Films with (11-20) faces: calculated minimum direct gap, surface energy, electron affinity and ionisation energy

The table lists the minimum direct gap, surface energy, electron affinity and ionisation energy of 10 films with (11-20) faces, calculated with LDA in Quantum ESPRESSO.

```
crystal,crystal structure,film,minimum direct gap (eV),surface energy (J/m²),electron affinity (eV),ionisation energy (eV)
LiNbO3(11-20),R3c,7.6 Å,2.693,1.5,4.742,7.4
ZnSiN2(11-20),R3m,7.6 Å,1.256,1.5,4.505,5.8
Sc2InN3(11-20),P3m1,3.4 Å,1.476,1.6,2.906,4.3
InSb(11-20),wurtzite,9.1 Å,1.051,0.5,3.986,5.0
CsICl2(11-20),R-3m,15.0 Å,2.239,0.1,3.849,5.9
Zn5TeSe4(11-20),R3m,8.0 Å,1.741,0.5,3.935,5.7
MgSnSeS(11-20),R3m,7.8 Å,1.314,0.5,3.673,4.9
BaCuP(11-20),P6_3/mmc,8.2 Å,0.284,0.9,2.833,3.1
ZnCdSe2(11-20),R3m,6.1 Å,1.571,0.5,4.232,5.8
Mg3ZnO4(11-20),P3m1,8.0 Å,2.333,1.5,3.329,5.7
```

A higher ionisation energy is, in most cases, accompanied by a larger minimum direct gap. ZnSiN2(11-20) departs from this trend. Its ionisation energy is higher than that of Sc2InN3(11-20) (5.8 eV against 4.3 eV), yet its minimum direct gap is smaller (1.256 eV against 1.476 eV). A second exception is found for ZnCdSe2(11-20) and Mg3ZnO4(11-20). ZnCdSe2(11-20) has the higher ionisation energy of the two (5.8 eV against 5.7 eV), yet its minimum direct gap is smaller than that of Mg3ZnO4(11-20) (1.571 eV against 2.333 eV). Although their ionisation energy is almost equal, at 5.8 eV for ZnSiN2(11-20) and 5.9 eV for CsICl2(11-20), the two differ clearly in minimum direct gap: 1.256 eV against 2.239 eV.